Below are 12 films with (100) faces with their surface energy and density of states near the Fermi level, each calculated in the unnamed code using PBEsol.

| crystal | crystal structure | film | surface energy (J/m²) | DOS within 0.2 eV of the Fermi level (states/eV per atom) |
|---|---|---|---|---|
| V2In(100) | I4/mmm | 7.9 Å | 2.328 | 1.206 |
| TiSi(100) | Cmmm | 9.0 Å | 1.786 | 0.767 |
| YRh2Ge2(100) | I4/mmm | 6.1 Å | 1.853 | 0.583 |
| BaCu2As2(100) | I4/mmm | 6.3 Å | 0.896 | 0.539 |
| ThSbTe(100) | P4/nmm | 6.6 Å | 0.923 | 0.486 |
| LaScSb(100) | I4/mmm | 4.5 Å | 1.094 | 1.842 |
| TiMo(100) | Cmmm | 7.8 Å | 2.691 | 1.217 |
| CaSb2(100) | Cmcm | 9.1 Å | 0.758 | 0.452 |
| FeNi(100) | C2 | 8.1 Å | 2.393 | 0.903 |
| Sc5GeTe4(100) | I4/m | 18.2 Å | 0.842 | 0.561 |
| Hf2Si(100) | I4/mcm | 13.0 Å | 2.823 | 0.630 |
| Nb2Te3(100) | C2/m | 12.4 Å | 0.156 | 0.498 |

At the top in surface energy stands Hf2Si(100) with 2.823 J/m², at the bottom Nb2Te3(100) with 0.156 J/m². Across the table, densities of states near the Fermi level and surface energies mostly rise together. Compare LaScSb(100) with Hf2Si(100): the density of states near the Fermi level of LaScSb(100) is higher at 1.842 states/eV per atom (against 0.630 states/eV per atom), but its surface energy of 1.094 J/m² is lower than the 2.823 J/m² of Hf2Si(100). Splitting the table gives a mean surface energy of 0.640 J/m² for the 3 crystals that contain tellurium and 1.847 J/m² for the rest.